**Calculated band gaps of crystals of space group I-42d**

For 8 crystals of space group I-42d, the band gaps are given in the following table. The values were obtained from calculations with HSE06 in the unnamed plane-wave code. A different method, PBEsol, had been used to relax the crystal structures before these calculations were made. It should be kept in mind that the mean atomic mass follows from the formula and is not a result of the calculations.

```json
[
  {"crystal": "MgCdTe2", "mean atomic mass (u)": 98, "band gap (eV)": 2.48},
  {"crystal": "AgGaS2", "mean atomic mass (u)": 60, "band gap (eV)": 2.18},
  {"crystal": "InCuTe2", "mean atomic mass (u)": 108, "band gap (eV)": 1.01},
  {"crystal": "GaCuTe2", "mean atomic mass (u)": 97, "band gap (eV)": 1.37},
  {"crystal": "LiInTe2", "mean atomic mass (u)": 94, "band gap (eV)": 2.34},
  {"crystal": "InCuSe2", "mean atomic mass (u)": 84, "band gap (eV)": 0.74},
  {"crystal": "GaCuSe2", "mean atomic mass (u)": 73, "band gap (eV)": 1.36},
  {"crystal": "HgCdTe2", "mean atomic mass (u)": 142, "band gap (eV)": 0.79}
]
```

Of all crystals in the table, MgCdTe2 has the largest band gap, 2.48 eV, while InCuSe2 has the smallest band gap, 0.74 eV. The mean atomic mass does not follow the band gap in any clear way for the crystals listed here. For the 4 crystals that contain copper, the band gap averages 1.12 eV. The remaining crystals average 1.95 eV.